For 6 nitrogen-doped crystals, the maximum gap near the Fermi level and maximum atomic spin moment were calculated with PBEsol in SIESTA 5.4.2. The results are listed in the table below. The structures used here come from an earlier relaxation with PBE.

<table>
<tr><th>crystal</th><th>crystal structure</th><th>defect</th><th>max. gap near the Fermi level (eV)</th><th>max. spin moment of an atom (μB)</th></tr>
<tr><td>ZrHf3O8</td><td>Pmm2</td><td>N-doped, cell of 24 atoms</td><td>2.890</td><td>0.529</td></tr>
<tr><td>ZrO2</td><td>P2_1/c</td><td>N-doped, cell of 24 atoms</td><td>2.733</td><td>0.618</td></tr>
<tr><td>Mg5ZnO6</td><td>C2/m</td><td>N-doped, cell of 24 atoms</td><td>2.528</td><td>0.602</td></tr>
<tr><td>TiO2</td><td>Pnma</td><td>N-doped, cell of 24 atoms</td><td>1.285</td><td>0.696</td></tr>
<tr><td>MgZnO2</td><td>P-4m2</td><td>N-doped, cell of 32 atoms</td><td>1.143</td><td>0.637</td></tr>
<tr><td>InGaZnO4</td><td>R3m</td><td>N-doped, cell of 28 atoms</td><td>0.790</td><td>0.482</td></tr>
</table>

The maximum atomic spin moment is largest for N-doped TiO2 (0.696 μB) and smallest for N-doped InGaZnO4 (0.482 μB). Sorted by maximum gap near the Fermi level, the crystals show no systematic order in maximum atomic spin moment.